Work function and density of states near the Fermi level of films with (11-20) faces that contain lutetium

This table lists the work function and density of states near the Fermi level of 12 films with (11-20) faces that contain lutetium. We calculate all values with PBEsol in GPAW.

| crystal | crystal structure | film | work function (eV) | DOS within 0.2 eV of the Fermi level (states/eV per atom) |
|---|---|---|---|---|
| Lu2BiP(11-20) | R-3m | 8.0 Å | 4.01 | 0.299 |
| Lu2Y5B14(11-20) | – | 12 Å, Lu at the surface | 3.36 | 0.359 |
| LuB2(11-20) | – | 10 Å, Lu at the surface | 3.46 | 0.409 |
| Lu2ZrB6(11-20) | – | 10 Å, Zr at the surface | 3.87 | 0.428 |
| Lu2YB6(11-20) | – | 10 Å, Y at the surface | 3.00 | 0.443 |
| LuScPCl(11-20) | R3m | 7.6 Å | 3.22 | 0.563 |
| LuTe(11-20) | NiAs type | 10.0 Å | 3.22 | 0.639 |
| LuYPCl(11-20) | R3m | 5.9 Å | 3.07 | 0.649 |
| CaLa2Lu3(11-20) | – | 11 Å, Ca at the surface | 2.84 | 1.511 |
| Lu2Mg3Sc(11-20) | – | 10 Å, Sc at the surface | 3.35 | 1.599 |
| La2Lu3Sc(11-20) | – | 11 Å, Sc at the surface | 3.28 | 1.858 |
| BaLu2Zr(11-20) | P-6m2 | 3.5 Å | 2.65 | 1.978 |

The work function ranges from 2.65 eV for BaLu2Zr(11-20) to 4.01 eV for Lu2BiP(11-20). Crystals with a larger work function mostly have a lower density of states near the Fermi level. Compare Lu2Mg3Sc(11-20) with Lu2YB6(11-20): Lu2Mg3Sc(11-20) has a larger work function (3.35 eV against 3.00 eV), and still its density of states near the Fermi level is higher (1.599 states/eV per atom against 0.443 states/eV per atom). Lu2Y5B14(11-20) and Lu2Mg3Sc(11-20) match closely in work function (3.36 eV against 3.35 eV) and still differ clearly in density of states near the Fermi level (0.359 states/eV per atom against 1.599 states/eV per atom).